### Calculated effective hole mass and band gap of crystals of four elements

The table below lists the effective hole mass and band gap of 11 crystals of four elements, as calculated with PBE in the unnamed code.

\begin{tabular}{lrr}
\hline
crystal & hole mass (mₑ) & band gap (eV) \\
\hline
MgSnPb4Te6 (P-3m1) & 0.126 & 0.6 \\
Zn8TeSe3S4 (Pm) & 0.299 & 0.7 \\
ZrTi2Pb3O9 (P-3m1) & 0.516 & 2.2 \\
ZrHf2TiO8 (R3m) & 0.739 & 1.9 \\
VGe2SbO6 (Amm2) & 1.244 & 1.6 \\
SiPb2N2Cl2 (C2/m) & 1.326 & 2.5 \\
KScTi2O6 (P4/mmm) & 1.442 & 1.4 \\
CaHf2SnO6 (Amm2) & 1.756 & 3.3 \\
InTlPb2I6 (Amm2) & 1.928 & 2.0 \\
LiV2HO6 (R3) & 2.475 & 2.2 \\
HfSiN2O (P2\_1) & 2.790 & 3.6 \\
\hline
\end{tabular}

As a broad tendency, the crystals with a larger effective hole mass are also the ones with a larger band gap, though not in every case. One exception is KScTi2O6 compared with ZrTi2Pb3O9. Although the effective hole mass of KScTi2O6 is larger, at 1.442 mₑ against 0.516 mₑ, its band gap of 1.4 eV is smaller than the 2.2 eV of ZrTi2Pb3O9.